For each of 8 crystals that contain copper, the table gives minimum optical phonon frequency and volume per atom. These are LDA results obtained with GPAW.

| crystal | structure | min. optical phonon at Γ (cm⁻¹) | volume per atom (Å³) |
|---|---|---|---|
| NiCu2Ag | P4/mmm | 135.2 | 12.0 |
| NaCu2 | cubic Laves | 129.2 | 14.3 |
| Cu3SbTe4 | P-43m | 47.3 | 23.0 |
| Ga2Cu | P4/mmm | 75.3 | 14.7 |
| Al2CuIr | P-6m2 | 85.6 | 13.5 |
| Ti2CuRu | P4/mmm | 150.0 | 13.6 |
| Cu3PSe4 | P-43m | 61.6 | 19.6 |
| Ti2CuMo | Heusler | 188.9 | 14.1 |

Of the crystals listed, Ti2CuMo has the highest minimum optical phonon frequency and Cu3SbTe4 the lowest. As a tendency, volume per atom is smaller in crystals whose minimum optical phonon frequency is higher. Compare Ti2CuMo and NiCu2Ag: minimum optical phonon frequency 188.9 cm⁻¹ against 135.2 cm⁻¹, volume per atom 14.1 Å³ against 12.0 Å³. Here the higher minimum optical phonon frequency comes with a volume per atom that is larger. LDA usually underestimates volumes slightly. Densities are therefore slightly overestimated.